## Crystals of space group Pmmn that contain hydrogen compared by volume per atom and density

Using VASP and PBE, I worked out the volume per atom and density of 7 crystals of space group Pmmn that contain hydrogen. The results are gathered in the table. The mean atomic mass in the table follows from the formula alone, not from any calculation.

\begin{tabular}{lrrr}
\hline
crystal & volume per atom (Å³) & density (g/cm³) & mean atomic mass (u) \\
\hline
Li2H & 11.69 & 0.705 & 5.0 \\
NaH & 13.91 & 1.432 & 12.0 \\
Al3H & 13.52 & 2.516 & 20.5 \\
KNaHCl & 24.16 & 1.693 & 24.6 \\
GaH & 12.40 & 4.736 & 35.4 \\
InH & 16.88 & 5.697 & 57.9 \\
SbH & 17.40 & 5.858 & 61.4 \\
\hline
\end{tabular}

SbH has the highest density here (5.858 g/cm³), while Li2H sits at the other end with 0.705 g/cm³. Crystals with a higher density mostly turn out to have a higher mean atomic mass as well. The tendency does not hold for Al3H compared with KNaHCl. Although the density of Al3H is higher (2.516 g/cm³ against 1.693 g/cm³), its mean atomic mass, 20.5 u, is lower than the 24.6 u of KNaHCl. The atoms of KNaHCl are heavier on average, yet it is less dense than Al3H. The reason is that they take up more room: 24.16 Å³ per atom against 13.52 Å³. Density is the mean atomic mass divided by the volume per atom, so the extra volume more than cancels the extra mass.